### Computed Young's modulus, bulk modulus and lattice parameter b for a set of crystals of space group C222_1 that contain oxygen

Here we look at 6 crystals of space group C222_1 that contain oxygen. Their Young's modulus, bulk modulus and lattice parameter b, as listed below, are results of calculations with PBEsol, performed in the unnamed code. The mean atomic mass given in the table is not a result of the calculations. It follows directly from the chemical formula.

```
crystal    mean atomic mass (u)  Young's modulus (GPa)  bulk modulus (GPa)  b (Å)
SiO2                       20.0                  51.90               17.73  8.840
NaLiAl2O4                  18.5                 110.25               84.92  7.680
GaPO4                      27.4                  48.57               17.08  7.030
SiCO4                      17.3                 137.49               53.91  6.260
SnSiO4                     35.1                  31.54               10.44  7.252
AlPO4                      20.3                  46.56               11.37  7.183
```

We find no clear connection between Young's modulus and lattice parameter b among these crystals.